# Ionisation energy and minimum direct gap across sheets that contain iodine

The rows hold 8 sheets that contain iodine. Their ionisation energy and minimum direct gap are calculated values, obtained with HSE06@PBE in GPAW 26.7.0. All crystal structures had been relaxed with rev-vdW-DF2 before these calculations.

| crystal | form | ionisation energy (eV) | minimum direct gap (eV) |
|---|---|---|---|
| TlI | 4 layers | 5.457 | 2.692 |
| InI | single layer | 5.259 | 2.876 |
| Ge2IN | single layer | 5.438 | 1.476 |
| PbI2 | 3 layers | 6.582 | 3.038 |
| TlAuI4 | single layer | 6.448 | 1.373 |
| GeSnPI | single layer | 5.422 | 1.538 |
| GeI2 | single layer | 6.249 | 3.275 |
| PbIF | 2 layers | 6.927 | 2.816 |

The ionisation energy of PbIF is the highest here, at 6.927 eV. That of InI is the lowest, at 5.259 eV. Across these rows, minimum direct gap and ionisation energy vary without a clear pattern.